This table holds calculated minimum optical phonon frequency and elastic constant C13 for 14 crystals of space group P-6m2 that contain germanium. The method was PET-OMat-S, and the program was UPET 0.3.1.

| crystal | min. optical phonon at Γ (cm⁻¹) | C13 (GPa) |
|---|---|---|
| Pt4SiGe | -150 | 146.8 |
| Ru4SiGe | -129 | 184.1 |
| Ru3Ge2 | -105 | 128.0 |
| NiPd2IrGe2 | -83 | 128.2 |
| CdNi2Au2Ge | -75 | 99.1 |
| CdNi4Ge | -67 | 73.4 |
| TiNi6SiGe5 | -56 | 106.3 |
| InNi4Ge | -55 | 79.3 |
| CdNi2Cu2Ge | -43 | 70.9 |
| TiNiPd2Ge2 | -42 | 74.5 |
| Co2Pt2SiGe | 41 | 112.0 |
| Na6GeS | 54 | 7.2 |
| Ti4ZnGeC2 | 86 | 60.3 |
| Cr3Fe3Ge2 | 94 | 71.6 |

The elastic constant C13 is highest for Ru4SiGe and lowest for Na6GeS. As a rule, though not in every case, the crystals with a higher minimum optical phonon frequency have a lower elastic constant C13.

An exception is Co2Pt2SiGe. Its minimum optical phonon frequency, 41 cm⁻¹, is higher than that of CdNi4Ge, -67 cm⁻¹, but its elastic constant C13, 112.0 GPa, is higher than the 73.4 GPa of CdNi4Ge. The elastic constant C13 averages 137.3 GPa among the 4 crystals that contain silicon and 79.2 GPa among the rest. As usual, negative values in the phonon table mark imaginary frequencies, so the structure is not stable in its present form.